This table collects calculated effective electron mass, mean nearest-neighbour distance and effective hole mass for 9 crystals of four elements. The method throughout is PBE, and the program is VASP.

| crystal | structure | electron mass (mₑ) | mean nearest-neighbour distance (Å) | hole mass (mₑ) |
|---|---|---|---|---|
| MgH2SeO5 | C2/c | 0.57 | 1.4874 | 3.14 |
| MgZn4GeO6 | P3m1 | 0.23 | 2.0121 | 3.08 |
| Sc2Al2GaN5 | C2/m | 0.47 | 2.0771 | 0.47 |
| La2SnPbO6 | I4/m | 1.44 | 2.1770 | 0.82 |
| BaCa2Sn3O9 | P4/mmm | 0.18 | 2.2108 | 1.51 |
| Al5GaAsP5 | Pmm2 | 0.32 | 2.3901 | 0.33 |
| Al5In2As5P2 | R3m | 0.08 | 2.4673 | 0.20 |
| Mg3Cd3Se5S | P31m | 0.13 | 2.5787 | 0.37 |
| K2ZrWCl6 | P-3m1 | 0.09 | 2.7217 | 0.29 |

The largest mean nearest-neighbour distance in the table belongs to K2ZrWCl6 (2.7217 Å). The smallest mean nearest-neighbour distance belongs to MgH2SeO5 (1.4874 Å). As a rule, crystals with a larger mean nearest-neighbour distance have a smaller effective hole mass, though the tendency is not strict. One exception is BaCa2Sn3O9. Its mean nearest-neighbour distance is larger than that of Sc2Al2GaN5 (2.2108 Å against 2.0771 Å), yet its effective hole mass is larger (1.51 mₑ against 0.47 mₑ).